Each row holds one of 11 crystals of space group P4/nmm. The columns give the Poisson's ratio, phonon-limited resistivity at 300 K and longitudinal speed of sound, calculated with PBEsol in the unnamed plane-wave code.

| crystal | Poisson's ratio | resistivity from phonons at 300 K (μΩ cm) | longitudinal speed of sound (km/s) |
|---|---|---|---|
| TiTa2N | 0.3524 | 29.0 | 5.01 |
| ZrTiC2 | 0.2120 | 22.8 | 8.94 |
| TaSiSb | 0.2204 | 27.8 | 5.31 |
| TaNbN | 0.3109 | 25.7 | 5.89 |
| HfNbC2 | 0.2033 | 34.7 | 7.28 |
| TiV2N | 0.3298 | 33.8 | 7.62 |
| TaSiP | 0.2538 | 38.8 | 6.15 |
| ZrPtGe2 | 0.2676 | 30.5 | 4.85 |
| TiS | 0.2814 | 41.7 | 6.18 |
| RuSiGe | 0.2833 | 30.0 | 6.09 |
| ZrVN | 0.2494 | 14.4 | 7.80 |

Among these crystals, the phonon-limited resistivity at 300 K is highest for TiS (41.7 μΩ cm). It is lowest for ZrVN (14.4 μΩ cm). The phonon-limited resistivity at 300 K varies without a clear pattern when the crystals are compared by Poisson's ratio.